**Calculated band gap, ionisation energy and electron affinity of films with (110) faces that contain oxygen**

The table lists band gap, ionisation energy and electron affinity for 8 films with (110) faces that contain oxygen, calculated with PBE in VASP.

| crystal | crystal structure | film | band gap (eV) | ionisation energy (eV) | electron affinity (eV) |
|---|---|---|---|---|---|
| BaO(110) | rock salt | 11.9 Å | 1.546 | 2.68 | 1.14 |
| MgZnCd2S2O2(110) | Amm2 | 3.5 Å | 2.327 | 5.82 | 3.49 |
| Ge2N2O(110) | Imm2 | 5.9 Å | 1.392 | 6.43 | 5.04 |
| TiO2(110) | I4_1/amd | 6.7 Å | 2.182 | 6.54 | 4.36 |
| SnO2(110) | – | 7 Å, Sn at the surface | 1.464 | 6.75 | 5.29 |
| TaBiO4(110) | I4_1/amd | 5.3 Å | 3.100 | 7.46 | 4.36 |
| Si7S12O2(110) | – | 14 Å, O at the surface | 3.140 | 7.52 | 4.38 |
| SnSiO4(110) | C222_1 | 5.3 Å | 2.632 | 8.23 | 5.60 |

A higher ionisation energy tends to go with a larger electron affinity. TaBiO4(110) and Ge2N2O(110) break the pattern. The ionisation energy of TaBiO4(110) is higher (7.46 eV against 6.43 eV), but its electron affinity is smaller (4.36 eV against 5.04 eV). A further exception is Si7S12O2(110) against SnO2(110): its ionisation energy is higher (7.52 eV against 6.75 eV), but its electron affinity is smaller (4.38 eV against 5.29 eV). The electron affinity is largest for SnSiO4(110), at 5.60 eV, and smallest for BaO(110), at 1.14 eV.